Computed maximum atomic spin moments of crystals of two elements

The table holds calculated maximum atomic spin moments. It covers 10 crystals of two elements. The method is LDA (VWN), and the program is FLEUR MaX-R8.1. Geometries were taken from a PBE relaxation done beforehand. Mean atomic masses were not calculated by the method. They are taken from the formula.

| crystal | structure | mean atomic mass (u) | max. spin moment of an atom (μB) |
|---|---|---|---|
| CoO | rock salt | 37.47 | 2.467 |
| Cu2Ru3 | P-3m1 | 86.06 | 0.000 |
| MnSi | P2_13 | 41.51 | 0.818 |
| TiMn2 | P6_3/mmc | 52.58 | 0.000 |
| Co5Pd | P-6m2 | 66.85 | 1.764 |
| MnZn | CsCl type | 60.16 | 3.217 |
| NiO | R-3m | 37.35 | 1.222 |
| TiCo2 | cubic Laves | 55.24 | 0.000 |
| Fe5Pd | P-6m2 | 64.27 | 1.865 |
| Co3Cu | R-3m | 60.09 | 1.671 |

In this table, maximum atomic spin moment and mean atomic mass show no clear relation.